### Density, density of states near the Fermi level and mean nearest-neighbour distance across crystals of space group Cm

I calculated the density, density of states near the Fermi level and mean nearest-neighbour distance for 6 crystals of space group Cm with PBE, using the unnamed code, and put the results in the table below.

| crystal | density (g/cm³) | DOS within 0.2 eV of the Fermi level (states/eV per atom) | mean nearest-neighbour distance (Å) |
|---|---|---|---|
| W2MoN3 | 13.591 | 0.53 | 2.17 |
| NbVRu2N4 | 8.325 | 0.52 | 2.06 |
| KSrAl2Au2 | 6.315 | 0.40 | 2.83 |
| AlWMo2N4 | 7.607 | 0.38 | 1.94 |
| Al5NiCu4 | 5.365 | 0.24 | 2.45 |
| Si3Ge4SnPbC | 5.317 | 0.14 | 2.31 |

As a rule, a higher density of states near the Fermi level goes along with a higher density in this table, though it doesn't hold for every pair. It doesn't hold for KSrAl2Au2 and AlWMo2N4. With 0.40 states/eV per atom against 0.38 states/eV per atom, KSrAl2Au2 has the higher density of states near the Fermi level of the two, yet its density (6.315 g/cm³) is lower than that of AlWMo2N4 (7.607 g/cm³). For the 3 crystals that contain nitrogen, the mean density is 9.841 g/cm³. For all the others it is 5.666 g/cm³.